## Computed volume per atom and density of crystals that contain sulfur

Tabulated are calculated volume per atom and density (PBEsol, GPAW 26.7.0) for 7 crystals that contain sulfur. The mean atomic mass is not a calculated result but follows from the formula.

```json
[
  {"crystal": "TaAgS3 (R3c)", "volume per atom (Å³)": 19.609, "density (g/cm³)": 6.52, "mean atomic mass (u)": 77.0},
  {"crystal": "Ag3AsS3 (R3c)", "volume per atom (Å³)": 20.528, "density (g/cm³)": 5.72, "mean atomic mass (u)": 70.7},
  {"crystal": "KBiS2 (P4/mmm)", "volume per atom (Å³)": 24.882, "density (g/cm³)": 5.21, "mean atomic mass (u)": 78.0},
  {"crystal": "ZnHg3Te2S2 (P3m1)", "volume per atom (Å³)": 28.211, "density (g/cm³)": 7.26, "mean atomic mass (u)": 123.3},
  {"crystal": "Pb2SeS (Pmmn)", "volume per atom (Å³)": 26.961, "density (g/cm³)": 8.09, "mean atomic mass (u)": 131.4},
  {"crystal": "Mg3CdSe2S2 (Cmm2)", "volume per atom (Å³)": 24.739, "density (g/cm³)": 3.42, "mean atomic mass (u)": 50.9},
  {"crystal": "RbKCu6S4 (Cm)", "volume per atom (Å³)": 17.717, "density (g/cm³)": 4.95, "mean atomic mass (u)": 52.8}
]
```

A higher density tends to go with a higher mean atomic mass. One departure: TaAgS3 exceeds KBiS2 in density (6.52 g/cm³ against 5.21 g/cm³), while its mean atomic mass of 77.0 u is lower than the 78.0 u of KBiS2. Although its atoms are heavier, KBiS2 is the less dense of the two. Its volume per atom is 24.882 Å³, against 19.609 Å³ for TaAgS3. Among these crystals, Pb2SeS shows the highest density and Mg3CdSe2S2 the lowest, with 8.09 g/cm³ and 3.42 g/cm³.